**Crystals of space group Pm: calculated effective electron mass, mean nearest-neighbour distance and effective hole mass**

For 6 crystals of space group Pm, the effective electron mass, mean nearest-neighbour distance and effective hole mass were calculated with PBE using the unnamed code, and the values are given below.

| crystal | electron mass (mₑ) | mean nearest-neighbour distance (Å) | hole mass (mₑ) |
|---|---|---|---|
| ZnCd7TeSe3S4 | 0.080 | 2.5637 | 0.22 |
| BaCdSeO | 0.249 | 2.4431 | 0.36 |
| Al2GaIn2P5 | 0.137 | 2.4232 | 0.24 |
| Zn6Be4Te6SeS3 | 0.163 | 2.3704 | 0.28 |
| Mg3Zn4CdO8 | 0.219 | 2.0019 | 0.71 |
| KNaH2SeS | 0.367 | 1.9128 | 0.98 |

Where the effective hole mass is larger, the mean nearest-neighbour distance is mostly smaller. One exception is given by BaCdSeO, whose effective hole mass (0.36 mₑ) is larger than that of Al2GaIn2P5 (0.24 mₑ) while its mean nearest-neighbour distance (2.4431 Å) is larger than that of Al2GaIn2P5 (2.4232 Å). Of all entries, ZnCd7TeSe3S4 has the largest mean nearest-neighbour distance, at 2.5637 Å, while KNaH2SeS has the smallest, at 1.9128 Å.